Elastic constant C33, bulk modulus, Young's modulus and mean nearest-neighbour distance across crystals of three elements

This table holds calculated values of elastic constant C33, bulk modulus, Young's modulus and mean nearest-neighbour distance for 12 crystals of three elements. The calculations used SevenNet-0 and were run in SevenNet.

\begin{tabular}{lrrrr}
\hline
crystal & C33 (GPa) & bulk modulus (GPa) & Young's modulus (GPa) & mean nearest-neighbour distance (Å) \\
\hline
Ca2Al3As3 (P4mm) & 72.0 & 51.16 & 19.6 & 2.782 \\
AlAuPd6 (P4/mmm) & 176.2 & 152.46 & 89.0 & 2.753 \\
CuPt2Mo2 (I4mm) & 246.3 & 217.03 & 152.8 & 2.725 \\
NiCu2Pt (P3m1) & 257.3 & 172.66 & 146.0 & 2.547 \\
ZnGeAs2 (I-42d) & 74.4 & 57.82 & 47.1 & 2.481 \\
LiGaSe2 (I-42d) & 44.7 & 31.82 & 38.2 & 2.481 \\
Al3As2P (I-4m2) & 109.3 & 76.72 & 92.0 & 2.434 \\
AlInO3 (R-3) & 277.6 & 175.39 & 198.6 & 1.953 \\
HfSi2C3 (P3m1) & 369.4 & 195.95 & 156.5 & 1.944 \\
AlGa2N3 (P3m1) & 367.2 & 187.66 & 237.4 & 1.934 \\
NiAs2O6 (P-31m) & 169.5 & 138.19 & 169.1 & 1.892 \\
CrMoO6 (P4/mmm) & 358.3 & 150.21 & 202.1 & 1.871 \\
\hline
\end{tabular}

The elastic constant C33 is highest for HfSi2C3 at 369.4 GPa and lowest for LiGaSe2 at 44.7 GPa. In most pairs of crystals, the one with the higher bulk modulus also has the higher elastic constant C33. Compare CuPt2Mo2 and CrMoO6: the bulk modulus is 217.03 GPa for CuPt2Mo2 and 150.21 GPa for CrMoO6, while the elastic constant C33 is 246.3 GPa and 358.3 GPa. Against the tendency, the elastic constant C33 of CuPt2Mo2 is lower. For AlAuPd6 the bulk modulus is 152.46 GPa and the elastic constant C33 176.2 GPa. For CrMoO6 the values are 150.21 GPa and 358.3 GPa, close in the first and clearly different in the second. The 4 crystals that contain arsenic have a mean elastic constant C33 of 106.3 GPa, the others one of 262.1 GPa.